Calculated values of the outward shift of the neighbours, density of states near the Fermi level and defect formation energy are reported for 19 point defects in crystals that contain aluminium. VASP was used throughout, with r2SCAN as the method.

```
crystal	crystal structure	defect	mean outward shift of neighbours (Å)	DOS within 0.4 eV of the Fermi level (states/eV per atom)	defect formation energy (eV)
Al3In3P2N4	P3m1	In vacancy (site 2 of 3), cell of 35 atoms	-0.38	0.108	-0.223
Al3InC3	P-6m2	C vacancy (4-fold site), cell of 27 atoms	0.16	0.165	-0.949
Al2CoRh	P4/mmm	Rh-on-Co antisite, cell of 32 atoms	0.04	0.250	-1.113
AlRe2B2	Cmmm	B vacancy, cell of 24 atoms	-0.11	0.259	-1.042
Al5Co2	P6_3/mmc	Co vacancy (6-fold site), cell of 27 atoms	-0.08	0.260	1.508
Al5Ni4Cu	P4/m	Al-on-Ni antisite, cell of 30 atoms	0.12	0.269	1.813
AlCu3	Pmmm	Cu vacancy (next to 4 Al and 8 Cu), cell of 31 atoms	-0.02	0.278	0.769
Al10WMo	P312	W-on-Al antisite (site 2 of 5), cell of 36 atoms	0.01	0.280	0.958
Al2Cu	I4/mcm	Al-on-Cu antisite, cell of 24 atoms	0.06	0.297	0.451
NbAl6W	Cmmm	Al-on-Nb antisite, cell of 32 atoms	-0.02	0.316	2.692
TiTaAl6	Cmmm	Ti-on-Ta antisite, cell of 32 atoms	-0.01	0.327	-0.250
SrAlSi	P-6m2	Sr vacancy, cell of 23 atoms	0.02	0.331	2.754
TiNbAlC	P-3m1	Nb vacancy, cell of 31 atoms	0.02	0.391	4.292
Al2Ni	CdI2 type	Ni vacancy, cell of 26 atoms	-0.07	0.434	1.714
TiAlWC	P-6m2	Al vacancy (next to 6 Al and 6 W), cell of 31 atoms	-0.01	0.441	2.148
Ta2Al5Ag	P4/mmm	Ag vacancy, cell of 31 atoms	-0.05	0.525	0.662
V2AlC	P6_3/mmc	V-on-Al antisite, cell of 32 atoms	0.00	0.553	0.917
Ti4AlAsC2	P-6m2	Al vacancy, cell of 31 atoms	0.01	0.553	2.946
TiAl2	Pmmn	Ti vacancy, cell of 23 atoms	-0.05	0.660	1.793
```

No clear relation between the defect formation energy and the outward shift of the neighbours is apparent in this table. Among the crystals considered, the C vacancy in Al3InC3 has the largest outward shift of the neighbours, at 0.16 Å, while the smallest outward shift of the neighbours, -0.38 Å, is obtained for the In vacancy in Al3In3P2N4.

The energies reported for the defects, which are all neutral, correspond to the exchange of atoms with the pure elements.